**Crystals of two elements: formation energy, bulk modulus and c-axis product of resistivity and mean free path**

This entry collects 15 crystals of two elements. For each one, the formation energy, bulk modulus and c-axis product of resistivity and mean free path were calculated with PBE, and the runs were done in VASP 6.6.1.

```
crystal,structure,formation energy (eV/atom),bulk modulus (GPa),c-axis product of resistivity and mean free path (×10⁻¹⁶ Ω m²)
NbN,wurtzite,-0.79,226.22,22.53
MgAg,CsCl type,-0.25,64.08,9.50
AgPt,P4/mmm,0.05,156.81,17.67
Li5Zn,P-62m,-0.07,19.94,9.53
AlB2,P6/mmm,-0.04,186.42,6.75
CuIr,P4/nmm,0.06,212.02,11.35
BeNi,CsCl type,-0.47,182.24,6.71
TlBi2,P6/mmm,-0.01,40.18,8.59
Pt2Si,I4/mmm,-0.72,205.21,6.55
CdBi2,P6/mmm,0.10,43.63,7.52
NiAu,P4/mmm,0.09,160.21,6.63
TaAs2,I4/mmm,-0.23,143.31,7.89
AuHg,NiAs type,0.00,62.58,19.44
TiAs,NiAs type,-0.91,115.90,9.28
V3S2,R32,-0.48,149.10,8.62
```

Within this table, the c-axis product of resistivity and mean free path and the bulk modulus look unrelated. TlBi2 and V3S2 are almost equal in c-axis product of resistivity and mean free path, at 8.59 ×10⁻¹⁶ Ω m² and 8.62 ×10⁻¹⁶ Ω m². In bulk modulus they are clearly apart, at 40.18 GPa and 149.10 GPa.